Computed longitudinal speed of sound, linear thermal expansion coefficient at 300 K, shear modulus and Debye temperature of crystals that contain aluminium

This table covers 7 crystals that contain aluminium. Their longitudinal speed of sound, linear thermal expansion coefficient at 300 K, shear modulus and Debye temperature were obtained from calculations with PBEsol in VASP 6.6.1.

```
crystal             longitudinal speed of sound (km/s)  linear thermal expansion at 300 K (×10⁻⁶/K)  shear modulus (GPa)  elastic Debye temperature (K)
Ta2AlB6 (R-3m)                                   7.290                                            7                  173                            683
TiAlIrRu (F-43m)                                 6.275                                            6                  143                            495
Zn3AlRh4 (Im-3m)                                 5.746                                           10                   95                            434
AlGa2SbP2 (P3m1)                                 5.361                                            4                   39                            352
BaAlSiH (P3m1)                                   5.242                                           11                   41                            389
AlGa2SbAs2 (I-4m2)                               4.779                                            5                   37                            311
AlInCdSe4 (I-4)                                  3.358                                            9                   18                            211
```

The longitudinal speed of sound and the Debye temperature tend to rise together in this table. One departure from the trend concerns AlGa2SbP2 and BaAlSiH. The longitudinal speed of sound is 5.361 km/s for AlGa2SbP2 and 5.242 km/s for BaAlSiH, while the Debye temperature is 352 K and 389 K respectively, so the Debye temperature of AlGa2SbP2 is lower. Ta2AlB6 shows the highest longitudinal speed of sound in the table (7.290 km/s), while AlInCdSe4 shows the lowest longitudinal speed of sound (3.358 km/s).